Table of density of states near the Fermi level, density, mean nearest-neighbour distance and formation energy for crystals that contain zirconium

The table lists the density of states near the Fermi level, density, mean nearest-neighbour distance and formation energy of 9 crystals that contain zirconium, calculated with PBE in SIESTA 5.4.2.

| crystal | structure | DOS within 0.2 eV of the Fermi level (states/eV per atom) | density (g/cm³) | mean nearest-neighbour distance (Å) | formation energy (eV/atom) |
|---|---|---|---|---|---|
| ZrTaCN | P4/mmm | 0.323 | 10.479 | 2.2563 | -1.142 |
| ZrHfC2 | P4/nmm | 0.146 | 9.497 | 2.3280 | -0.985 |
| ZrTiMn | Imma | 0.949 | 6.503 | 2.6630 | -0.129 |
| ZrTi2MoGe4 | C2/m | 0.564 | 6.532 | 2.5988 | -0.304 |
| ZrTaMn | Imma | 0.773 | 10.426 | 2.7235 | -0.119 |
| ZrVC2 | R-3m | 0.452 | 6.279 | 2.1876 | -0.654 |
| ZrTa3Si4 | Pmm2 | 0.437 | 9.361 | 2.6347 | -0.309 |
| ZrNbCo4Si4 | C2/m | 0.528 | 6.645 | 2.3551 | -0.662 |
| ZrHfC2 | R-3m | 0.147 | 9.494 | 2.3368 | -0.996 |

Density of states near the Fermi level and formation energy tend to rise together, with a higher density of states near the Fermi level mostly paired with a higher formation energy. One exception is ZrTaCN. Its density of states near the Fermi level is higher than that of ZrHfC2 (P4/nmm), 0.323 states/eV per atom against 0.146 states/eV per atom, but its formation energy is lower, -1.142 eV/atom against -0.985 eV/atom.

Whether each of these crystals can actually be made is not shown by such calculations, and some are known only on paper.